## Table of change in volume per atom and distance to the site's neighbours for point defects in crystals that contain indium

This page collects the change in volume per atom and distance to the site's neighbours of 9 point defects in crystals that contain indium, as calculated with r2SCAN in the unnamed code.

\begin{tabular}{lrrrr}
\hline
crystal & crystal structure & defect & change in volume (\%) & mean distance to neighbours (Å) \\
\hline
In8As5N3 & I-4m2 & Se-doped, cell of 32 atoms & 0.4 & 2.71 \\
In3CuP2Te2 & P-4m2 & Si-doped, cell of 32 atoms & 0.4 & 2.55 \\
InCuSe2 & I-42d & 25\% Ti & -1.8 & 2.50 \\
Ca4In4SbAs3 & R3m & Si-doped, cell of 48 atoms & -0.9 & 2.97 \\
Sc3InN & Pm-3m & Ga-doped, cell of 35 atoms & -0.8 & 3.11 \\
InAs & wurtzite & Cd-doped, cell of 36 atoms & -0.2 & 2.64 \\
In5CuSe8 & F-43m & Cd-doped, cell of 28 atoms & -0.1 & 2.79 \\
GaInAs2 & R3m & Sn-doped, cell of 28 atoms & 2.6 & 2.70 \\
AlInAsP & Pmm2 & Se-doped, cell of 32 atoms & 1.0 & 2.65 \\
\hline
\end{tabular}

The change in volume per atom ranges from −1.8 % for InCuSe2 with 25% Ti up to 2.6 % for Sn-doped GaInAs2. We see no consistent pattern between the distance to the site's neighbours and the change in volume per atom among these entries. Taking only the 5 crystals that contain arsenic, the mean change in volume per atom is 0.6 %. For the others it is −0.6 %.